# Maximum atomic spin moment, density of states near the Fermi level and degree of spin polarisation near the Fermi level: values for crystals of space group P3m1

The following entries cover 9 crystals of space group P3m1. Their maximum atomic spin moment, density of states near the Fermi level and degree of spin polarisation near the Fermi level are calculated values, obtained with PW91 in GPAW 26.7.0. The crystal structures had previously been relaxed with PBEsol.

| crystal | max. spin moment of an atom (μB) | DOS within 0.2 eV of the Fermi level (states/eV per atom) | degree of spin polarisation (%) |
|---|---|---|---|
| ZnCd2CuO4 | 0.297 | 0.426 | 42.55 |
| AlCoRh | 0.960 | 0.863 | 34.76 |
| Al4CoCu3 | 0.986 | 0.527 | 22.20 |
| Co3Ru2Mo | 1.238 | 1.162 | 3.60 |
| Co3Ru2W | 1.240 | 1.152 | 1.92 |
| Fe2Co5Pt3 | 2.531 | 1.129 | 54.95 |
| CrCuTeSe | 2.839 | 0.229 | 66.93 |
| CrCoTeSe | 3.047 | 0.444 | 28.03 |
| MnFePt | 3.072 | 1.014 | 18.08 |

Across the table, the maximum atomic spin moment does not follow the degree of spin polarisation near the Fermi level in any evident way.